Minimum direct gap, volume per atom, effective electron mass and density computed for crystals of space group P-6m2

Below are minimum direct gap, volume per atom, effective electron mass and density of 6 crystals of space group P-6m2. All values were calculated with PBE using Quantum ESPRESSO.

| crystal | minimum direct gap (eV) | volume per atom (Å³) | electron mass (mₑ) | density (g/cm³) |
|---|---|---|---|---|
| AlGaAg2O4 | 1.899 | 12.0 | 0.4 | 6.53 |
| Y2GaInO6 | 2.506 | 13.6 | 0.4 | 5.59 |
| Al2GaInO6 | 1.955 | 11.2 | 0.3 | 4.96 |
| ScAlGa2O6 | 2.434 | 10.9 | 0.3 | 4.67 |
| Mg5ZnO6 | 2.837 | 11.4 | 0.4 | 3.42 |
| KCaCO3F | 4.402 | 14.8 | 0.6 | 2.54 |

The effective electron mass and the volume per atom tend to increase together across the table. The 3 crystals that contain aluminium have a mean volume per atom of 11.4 Å³, the others one of 13.3 Å³. KCaCO3F has the largest volume per atom in the table, 14.8 Å³, and ScAlGa2O6 the smallest, 10.9 Å³.